This table covers 6 crystals of three elements. It shows the minimum direct gap, effective electron mass, volume per atom and Young's modulus of each. The values were computed with HSE06, using the unnamed plane-wave code.

```
crystal	structure	minimum direct gap (eV)	electron mass (mₑ)	volume per atom (Å³)	Young's modulus (GPa)
CaSiF6	Fm-3m	9.669	0.626	15.4	74.46
InCuO2	R-3m	2.647	0.458	13.7	112.05
PNO	I2_12_12_1	7.211	0.782	12.7	130.27
Zn2SeO	P-4m2	1.482	0.150	16.6	90.94
CuScO2	R-3m	3.684	0.673	12.8	135.48
SbNO	I2_12_12_1	2.957	0.457	20.5	34.70
```

The Young's modulus mostly falls as the volume per atom grows. A few crystals may break this pattern. Zn2SeO and CaSiF6 go against this tendency. Zn2SeO has the larger volume per atom, 16.6 Å³ against 15.4 Å³. Yet its Young's modulus is higher, 90.94 GPa against 74.46 GPa. CuScO2 has the highest Young's modulus in the table, at 135.48 GPa. SbNO has the lowest, at 34.70 GPa.